Calculations with PBE in Quantum ESPRESSO 7.5 gave the mean nearest-neighbour distance and formation energy of 17 crystals that contain aluminium, which are listed in the table.

\begin{tabular}{lrrr}
\hline
crystal & structure & mean nearest-neighbour distance (Å) & formation energy (eV/atom) \\
\hline
Ba2AlSbO6 & P4/mmm & 2.1576 & -2.332 \\
TiAl3N4 & Pm-3m & 2.0697 & -1.190 \\
MgAl2Se4 & spinel & 2.5744 & -0.945 \\
Al2Pt & antifluorite & 2.5737 & -0.880 \\
TiNbAl2Ru4 & P4/mmm & 2.6442 & -0.664 \\
Al2Ru & I4/mmm & 2.6058 & -0.662 \\
AlGa5N6 & P3m1 & 1.9517 & -0.610 \\
AlN & WC type & 2.0888 & -0.593 \\
Al3AsP2 & I-4m2 & 2.4064 & -0.580 \\
Al3As2P & P3m1 & 2.4310 & -0.530 \\
Al4AsP2N & R3m & 2.2222 & -0.514 \\
TiAl4Mo & P2/m & 2.6641 & -0.308 \\
TiTaAlMo & F-43m & 2.7761 & -0.221 \\
AlGa2As2N & P3m1 & 2.2067 & -0.209 \\
AlIn5N6 & R3 & 2.0594 & -0.133 \\
VAlC2 & R3m & 1.9036 & 0.103 \\
Cs3NbAl2Ge3 & P-62m & 3.0327 & 0.174 \\
\hline
\end{tabular}

No clear relation between the formation energy and the mean nearest-neighbour distance appeared in this table. The mean nearest-neighbour distance was largest for Cs3NbAl2Ge3, with 3.0327 Å, and smallest for VAlC2, with 1.9036 Å.